Values of elastic constant C12 and shear modulus for crystals of space group P-3m1

The table lists elastic constant C12 and shear modulus for 19 crystals of space group P-3m1. All values were calculated with SevenNet-l3i5 in SevenNet.

```
crystal     C12 (GPa)  shear modulus (GPa)
LaAl2Pb2           42                 15.2
LuGa2BiO6         120                 59.0
ScGaCu2O4          82                 47.2
Nb4BPO2           202                 68.5
Ag8O3F             78                 26.8
Zr2MoN3           235                 69.3
Eu3Te2S            14                 21.1
ZrAl2PbO6         108                 49.1
Co3Ni2Ag          160                 66.4
NiRu5             224                 78.6
Ba3Nb2PbO9         69                 37.3
ScInCu2O4          72                 37.8
Hf2VC3            145                167.3
HfMoN2            261                 97.7
Ce2SnO6           137                 59.0
ScAlCu2O4          84                 50.6
WMoN2             247                123.1
Sr2MnSnO6          36                 17.9
IrRu              271                 98.5
```

Crystals with a higher shear modulus mostly have a higher elastic constant C12 too. Not every pair fits. For Hf2VC3 the shear modulus is 167.3 GPa, for Zr2MoN3 it is 69.3 GPa, so Hf2VC3 has the higher shear modulus. Its elastic constant C12, 145 GPa, is still lower than that of Zr2MoN3, 235 GPa. The mean elastic constant C12 is 248 GPa for the 3 crystals that contain molybdenum and 115 GPa for the rest. The elastic constant C12 is highest for IrRu (271 GPa) and lowest for Eu3Te2S (14 GPa). Going down the group in ScAlCu2O4 84 GPa, ScGaCu2O4 82 GPa, ScInCu2O4 72 GPa, the elastic constant C12 falls at each step.